Calculations with PBE in CP2K yield the minimum direct gaps for 11 crystals that contain yttrium. These values make up the table. The structures used here come from an earlier relaxation with PBEsol. Unlike the other columns, the mean atomic mass requires no calculation beyond the formula.

| crystal | structure | mean atomic mass (u) | minimum direct gap (eV) |
|---|---|---|---|
| YAlSi2O7 | C2 | 26 | 5.018 |
| Y2HfGeO7 | Cm | 49 | 4.529 |
| LiYO2 | P2_1/c | 32 | 4.350 |
| LaY3O6 | Cm | 50 | 4.248 |
| La4LuYO9 | Cm | 64 | 4.017 |
| Y2Si3N4O3 | P-42_1m | 31 | 3.547 |
| YVO4 | I4_1/amd | 34 | 2.898 |
| YAl3N4 | Pm-3m | 28 | 1.477 |
| YSc2Al2N5 | R-3m | 30 | 1.411 |
| KYPdO3 | Imm2 | 47 | 0.908 |
| YAgSeO | R3m | 73 | 0.438 |

Among these crystals, YAlSi2O7 reaches the largest minimum direct gap. The crystal with the smallest minimum direct gap is YAgSeO. Within this set, knowing the mean atomic mass of a crystal says little about its minimum direct gap.

These calculations say nothing about whether every crystal listed can be made. A few exist only on paper.